Computed net spin moment per atom and formation energy of crystals of space group Im-3

Below you will find net spin moment per atom and formation energy of 7 crystals of space group Im-3. The numbers come from PBE calculations run in GPAW 26.7.0.

```
crystal	net moment per atom (μB)	formation energy (eV/atom)
CaCu3Os4O12	0.164	-0.9810
CaCu3Ru4O12	0.190	-1.0505
CaCu3Sn4O12	0.150	-1.4035
V4Mn3PbO12	0.950	-1.9052
MgV4Mn3O12	0.950	-2.0044
SrV4Mn3O12	0.950	-2.1294
CaV4Mn3O12	0.950	-2.1318
```

In most cases a larger net spin moment per atom goes along with a lower formation energy. CaCu3Os4O12 goes against this: its net spin moment per atom is larger than that of CaCu3Sn4O12 (0.164 μB against 0.150 μB), yet its formation energy is higher (-0.9810 eV/atom against -1.4035 eV/atom). Averaged over the 4 crystals that contain vanadium, the formation energy is -2.0427 eV/atom. The others average -1.1450 eV/atom. Moving down the group along MgV4Mn3O12 -2.0044 eV/atom, CaV4Mn3O12 -2.1318 eV/atom, SrV4Mn3O12 -2.1294 eV/atom gives no steady trend in the formation energy. For formation energy, the range runs from -2.1318 eV/atom for CaV4Mn3O12 up to -0.9810 eV/atom for CaCu3Os4O12.